# Table of linear thermal expansion coefficient at 300 K, Grüneisen parameter, formation energy and heat capacity at 300 K, crystals that contain zinc

Calculated values of linear thermal expansion coefficient at 300 K, Grüneisen parameter, formation energy and heat capacity at 300 K follow for 7 crystals that contain zinc. Method: PBEsol. Program: VASP 6.6.1.

| crystal | structure | linear thermal expansion at 300 K (×10⁻⁶/K) | Grüneisen parameter at 300 K | formation energy (eV/atom) | isobaric heat capacity at 300 K (J/(K·mol of atoms)) |
|---|---|---|---|---|---|
| ZrZnAg2 | Heusler | 14 | 2.156 | -0.1209 | 25 |
| ZnCdTe2 | P3m1 | 6 | 0.664 | -0.3661 | 24 |
| ZnNiCu2 | P4/mmm | 14 | 2.000 | -0.1334 | 24 |
| Zn2TeS | R3m | 9 | 0.940 | -0.5301 | 24 |
| Zn2CdSe2S | I-4m2 | 6 | 0.692 | -0.6513 | 24 |
| MgZn2O3 | P3m1 | 4 | 0.598 | -1.8981 | 20 |
| ZnSiO3 | R-3 | 8 | 1.464 | -2.2797 | 17 |

Sorting by formation energy roughly sorts by heat capacity at 300 K too. A higher formation energy mostly means a higher heat capacity at 300 K. ZrZnAg2 has the highest formation energy in the table, at -0.1209 eV/atom. ZnSiO3 has the lowest, at -2.2797 eV/atom.